The entropy at 298 K, Young's modulus, mean nearest-neighbour distance and Debye temperature below were calculated for 8 crystals of space group P4/mmm with PBEsol, using VASP 6.6.1.

```
crystal   entropy at 298 K (J/(K·mol of atoms))  Young's modulus (GPa)  mean nearest-neighbour distance (Å)  elastic Debye temperature (K)
LuTiH4                                     11.8                    153                                1.966                          461.4
TiGa                                       29.4                    189                                2.772                          456.3
Sr2CaBiN                                   37.6                     99                                2.723                          304.1
RbKF2                                      37.5                     41                                2.737                          267.8
La2SbP                                     39.2                     94                                3.114                          266.5
La2TeS                                     41.2                     84                                3.066                          244.5
Ba2SeS                                     42.8                     61                                3.223                          231.4
RbKCl2                                     45.0                     23                                3.205                          198.7
```

By and large, the crystals with the larger mean nearest-neighbour distance are those with the lower Debye temperature. TiGa and Sr2CaBiN break the pattern. The mean nearest-neighbour distance of TiGa is larger (2.772 Å against 2.723 Å), but its Debye temperature is higher (456.3 K against 304.1 K). The mean nearest-neighbour distance is largest for Ba2SeS, at 3.223 Å, and smallest for LuTiH4, at 1.966 Å.